Elemental crystals: density of states near the Fermi level and Fermi velocity

The table lists density of states near the Fermi level and Fermi velocity for 11 elemental crystals, calculated with HSE06 in the unnamed code. The geometries are those obtained from an earlier relaxation with r2SCAN.

\begin{tabular}{lrrr}
\hline
crystal & structure & DOS within 0.2 eV of the Fermi level (states/eV per atom) & mean Fermi velocity (×10⁵ m/s) \\
\hline
Al & fcc & 0.320 & 16.841 \\
Ag & fcc & 0.232 & 16.273 \\
Sn & hcp & 0.434 & 14.447 \\
Ir & fcc & 0.721 & 9.563 \\
Ru & hcp & 0.646 & 7.944 \\
Ta & bcc & 1.067 & 7.098 \\
Nb & bcc & 1.252 & 6.699 \\
Nb & Fddd & 0.925 & 6.200 \\
Pt & fcc & 1.425 & 5.042 \\
Ti & hcp & 0.561 & 4.445 \\
Pd & fcc & 1.497 & 3.741 \\
\hline
\end{tabular}

A higher Fermi velocity is mostly accompanied by a lower density of states near the Fermi level. Compare Ta (Fermi velocity 7.098 ×10⁵ m/s, density of states near the Fermi level 1.067 states/eV per atom) with Ti (Fermi velocity 4.445 ×10⁵ m/s, density of states near the Fermi level 0.561 states/eV per atom). Here the crystal with the higher Fermi velocity has the higher density of states near the Fermi level. The highest Fermi velocity in the table belongs to Al (16.841 ×10⁵ m/s), the lowest to Pd (3.741 ×10⁵ m/s).